This memo collects calculated formation energy, density and mean nearest-neighbour distance for 13 crystals of space group P4/mmm. The calculations were run with SevenNet-0+D3(BJ) in SevenNet. Unlike the other columns, the mean atomic mass comes from the formula alone, not from the calculations.

| crystal | formation energy (eV/atom) | mean atomic mass (u) | density (g/cm³) | mean nearest-neighbour distance (Å) |
|---|---|---|---|---|
| HfAl2PbO6 | -2.6212 | 53.56 | 8.68 | 1.983 |
| ZrAl2PbO6 | -2.6153 | 44.84 | 7.21 | 1.991 |
| Ba2ZrHfO6 | -3.4342 | 64.04 | 7.15 | 2.268 |
| LiSn2BiO6 | -1.5085 | 54.93 | 6.89 | 2.176 |
| SrTi2PbO6 | -2.8367 | 48.65 | 6.66 | 2.121 |
| TiAl2PbO6 | -2.2961 | 40.50 | 6.62 | 1.975 |
| Ba2TiSnO6 | -2.7932 | 53.72 | 6.54 | 2.184 |
| Sr2ScTaO6 | -3.2748 | 49.71 | 6.16 | 2.140 |
| CaTi2PbO6 | -2.7962 | 43.90 | 6.13 | 2.110 |
| SrCaZr2O6 | -3.2318 | 40.61 | 4.69 | 2.246 |
| Cs3I2Br | -1.8905 | 122.07 | 4.52 | 3.851 |
| Ca3BN3 | -1.2599 | 24.72 | 2.88 | 1.897 |
| K2CaH2I2 | -1.1418 | 53.44 | 2.82 | 2.803 |

The mean nearest-neighbour distance and the mean atomic mass mostly move in the same direction. A crystal with a larger mean nearest-neighbour distance usually also has a higher mean atomic mass. Comparing SrCaZr2O6 with HfAl2PbO6 shows an exception. The mean nearest-neighbour distance of SrCaZr2O6 is larger (2.246 Å against 1.983 Å), while its mean atomic mass is lower (40.61 u against 53.56 u). The series TiAl2PbO6 1.975 Å, ZrAl2PbO6 1.991 Å, HfAl2PbO6 1.983 Å replaces one element by the next one down its group. The mean nearest-neighbour distance does not change in a single direction along it. At the upper end of the mean nearest-neighbour distance values is Cs3I2Br, with 3.851 Å. At the lower end is Ca3BN3, with 1.897 Å.